Below are the elastic constant C33, Poisson's ratio, band gap and transverse speed of sound of 6 crystals that contain cadmium, all calculated with PBE using CP2K.

| crystal | structure | C33 (GPa) | Poisson's ratio | band gap (eV) | transverse speed of sound (km/s) |
|---|---|---|---|---|---|
| CdGeAs2 | I-42d | 71.41 | 0.28 | 0.000 | 2.26 |
| ZnCdSe2 | R3m | 89.98 | 0.33 | 0.563 | 1.92 |
| GaCd2CuS4 | I-42m | 84.83 | 0.33 | 0.436 | 2.30 |
| ZnCd2S3 | P3m1 | 95.72 | 0.34 | 1.127 | 2.12 |
| CdHgSeS | P3m1 | 78.13 | 0.36 | 0.000 | 1.54 |
| CdHgTeS | P3m1 | 71.38 | 0.36 | 0.000 | 1.40 |

Crystals with a larger band gap mostly have a higher elastic constant C33 as well.